**Exercise: comparing defect formation energy, density of states near the Fermi level, outward shift of the neighbours and maximum shift of a host atom across silicon vacancies**

The values in the table are not measured but calculated: defect formation energy, density of states near the Fermi level, outward shift of the neighbours and maximum shift of a host atom for 12 silicon vacancies, obtained with PBEsol in VASP.

| crystal | crystal structure | defect | defect formation energy (eV) | DOS within 0.4 eV of the Fermi level (states/eV per atom) | mean outward shift of neighbours (Å) | max. shift of a host atom (Å) |
|---|---|---|---|---|---|---|
| WMoSi4 | P4/mmm | Si vacancy (next to 1 Mo, 5 Si and 4 W), cell of 23 atoms | 3.1 | 0.347 | 0.0 | 0.121 |
| ZrTiSi2 | P2_1/m | Si vacancy (next to 2 Si, 3 Ti and 4 Zr), cell of 31 atoms | 2.9 | 0.508 | 0.0 | 0.106 |
| Si2GeSnC2 | P3m1 | Si vacancy (4-fold site), cell of 23 atoms | 1.0 | 0.197 | 0.0 | 0.410 |
| Sr5Si2Se | P4/mmm | Si vacancy, cell of 31 atoms | 0.5 | 0.564 | 0.2 | 0.476 |
| WSiC2 | R3m | Si vacancy, cell of 27 atoms | 4.0 | 0.379 | 0.3 | 0.311 |
| WSi2 | I4/mmm | Si vacancy, −3.6% biaxial strain in the (001) plane, cell of 26 atoms | 1.4 | 0.302 | 0.0 | 0.141 |
| Co3NiSi8 | Pm-3m | Si vacancy, cell of 23 atoms | 2.7 | 0.385 | 0.0 | 0.025 |
| Si4C | R3m | Si vacancy (site 8 of 8), cell of 29 atoms | 0.9 | 0.220 | -0.5 | 0.591 |
| Si4Ge3Sn | P3m1 | Si vacancy (next to 4 Si), cell of 31 atoms | 2.4 | 0.198 | -0.6 | 1.851 |
| TaSiC2 | P3m1 | Si vacancy (site 2 of 3), cell of 35 atoms | 6.1 | 0.392 | 0.3 | 0.320 |
| TaW3Si8 | P4/mmm | Si vacancy (next to 5 Si, 2 Ta and 3 W), cell of 23 atoms | 3.1 | 0.365 | 0.0 | 0.122 |
| ZrPtSi2 | Pmn2_1 | Si vacancy (next to 4 Pt, 3 Si and 3 Zr), cell of 31 atoms | 0.3 | 0.360 | 0.0 | 0.214 |

The highest density of states near the Fermi level in the table is that of the Si vacancy in Sr5Si2Se, at 0.564 states/eV per atom. At the other end stands the Si vacancy in Si2GeSnC2, with 0.197 states/eV per atom. If we order the crystals by density of states near the Fermi level, the outward shift of the neighbours mostly increases along the list as well. A case that runs against it is the Si vacancy in ZrTiSi2, whose density of states near the Fermi level of 0.508 states/eV per atom exceeds the 0.379 states/eV per atom of the Si vacancy in WSiC2, while its outward shift of the neighbours of 0.0 Å is smaller than the value for the Si vacancy in WSiC2, 0.3 Å. The Si vacancy in Si2GeSnC2 and the Si vacancy in Si4Ge3Sn have nearly the same density of states near the Fermi level (0.197 states/eV per atom and 0.198 states/eV per atom), but clearly different outward shifts of the neighbours (0.0 Å and -0.6 Å). We consider neutral defects only, with energies given for atoms exchanged with the pure elements.